**Table of crystals that contain oxygen with computed maximum zone-centre phonon frequency without LO shift and bulk modulus**

For 15 crystals that contain oxygen, we calculated maximum zone-centre phonon frequency without LO shift and bulk modulus with rigid-ion Morse as implemented in LAMMPS, and the results are collected below.

| crystal | max. phonon at Γ, no LO shift (cm⁻¹) | bulk modulus (GPa) |
|---|---|---|
| BaO (rock salt) | 272.58 | 57.39 |
| MgZn5O6 (R3) | 652.47 | 144.79 |
| CaZn6O7 (Imm2) | 665.46 | 133.07 |
| Li2TiCoO4 (C2/m) | 764.81 | 120.57 |
| SnO2 (Pa-3) | 773.85 | 229.91 |
| Li2MgGeO4 (C2/m) | 813.57 | 135.41 |
| ScAlO3 (R32) | 836.73 | 238.77 |
| BaTiAl2O6 (P2_1/m) | 843.65 | 80.04 |
| CrFeO3 (R3c) | 852.00 | 233.37 |
| ZrMnO3 (R3c) | 872.45 | 176.57 |
| Mg2SiO4 (spinel) | 881.19 | 182.17 |
| ZnSiO3 (Pnma) | 938.29 | 242.54 |
| SiGeSn2O8 (Cmm2) | 942.80 | 247.90 |
| Zr3GeO8 (P2/m) | 943.91 | 267.42 |
| TiSiO4 (Pmmm) | 970.49 | 264.90 |

As a rule, crystals with a higher maximum zone-centre phonon frequency without LO shift here also have a higher bulk modulus, though not every pair follows it. Look at BaTiAl2O6 and MgZn5O6 to see that the rule is not strict: BaTiAl2O6 has a higher maximum zone-centre phonon frequency without LO shift (843.65 cm⁻¹ against 652.47 cm⁻¹), but a lower bulk modulus (80.04 GPa against 144.79 GPa).